### Band gap and mean nearest-neighbour distance of films that contain phosphorus

We ran PBE calculations in VASP on 13 films that contain phosphorus, and the table shows the resulting band gap and mean nearest-neighbour distance.

```
crystal            crystal structure                     film  band gap (eV)  mean nearest-neighbour distance (Å)
Al3Ga2As2P3(100)                Imm2                    7.9 Å            1.3                               2.3756
Ga2InSb2P(11-20)                P3m1                    4.3 Å            1.3                               2.5244
Ga3AsP2(110)                       –  12 Å, As at the surface            1.1                               2.3754
Ga5SbAs2P2(11-20)                R3m                    8.1 Å            1.0                               2.4290
Al5GaAs4P2(010)                   Cm                   18.0 Å            1.0                               2.4121
B2SbP(11-20)                    P3m1                    3.5 Å            0.8                               1.9371
Ga2InAsP2(100)                  Imm2                    6.1 Å            0.5                               2.4203
Al4InAs2P3(11-20)                R3m                    6.0 Å            0.5                               2.3955
AlGa2P2N(100)                   Imm2                    7.3 Å            0.5                               2.1272
Al3Ga2AsP4(11-20)                R3m                    5.9 Å            0.5                               2.3689
ScCuP2(100)                   P4/nmm                    3.6 Å            0.0                               2.3648
LaRu2P2(101)                  I4/mmm                   11.4 Å            0.0                               2.4686
InP(001)                           –  14 Å, In at the surface            0.0                               2.7342
```

Of all the crystals in the table, InP(001) has the largest mean nearest-neighbour distance at 2.7342 Å, while B2SbP(11-20) has the smallest at 1.9371 Å. The band gap does not follow the mean nearest-neighbour distance in any recognisable pattern across this set.